Calculated volume per atom, formation energy and maximum zone-centre phonon frequency without LO shift of crystals of space group R-3m

The table below lists the volume per atom, formation energy and maximum zone-centre phonon frequency without LO shift of 14 crystals of space group R-3m. I calculated all values with PBEsol in GPAW.

```
crystal	volume per atom (Å³)	formation energy (eV/atom)	max. phonon at Γ, no LO shift (cm⁻¹)
KLuF4	15.2	-3.63	466
ScTlSe2	24.9	-1.24	265
NaInS2	20.7	-0.93	285
Al2BiP	20.5	-0.11	293
SrMgSe2	24.8	-1.62	253
Sn2TeSe	28.5	-0.36	128
Li2HCl	12.8	-1.07	752
LiBiTe2	28.5	-0.51	206
NaSbS2	22.3	-0.69	254
Al4CuRu	16.3	-0.24	315
CdSnS2	21.7	-0.50	240
LiAgCl2	18.5	-1.13	279
CsNaH2	21.2	-0.12	793
CsScSe2	28.1	-1.60	267
```

The highest maximum zone-centre phonon frequency without LO shift in the table belongs to CsNaH2 (793 cm⁻¹), the lowest to Sn2TeSe (128 cm⁻¹). I see a tendency for volume per atom and maximum zone-centre phonon frequency without LO shift to move in opposite directions, with some exceptions. There are exceptions, such as CsScSe2 and CdSnS2: CsScSe2 has the larger volume per atom (28.1 Å³ against 21.7 Å³), yet its maximum zone-centre phonon frequency without LO shift is higher (267 cm⁻¹ against 240 cm⁻¹). Another pair that breaks the pattern is CsNaH2 and Al4CuRu. Of the two, CsNaH2 has the larger volume per atom (21.2 Å³ against 16.3 Å³), but its maximum zone-centre phonon frequency without LO shift of 793 cm⁻¹ is higher than the 315 cm⁻¹ found for Al4CuRu.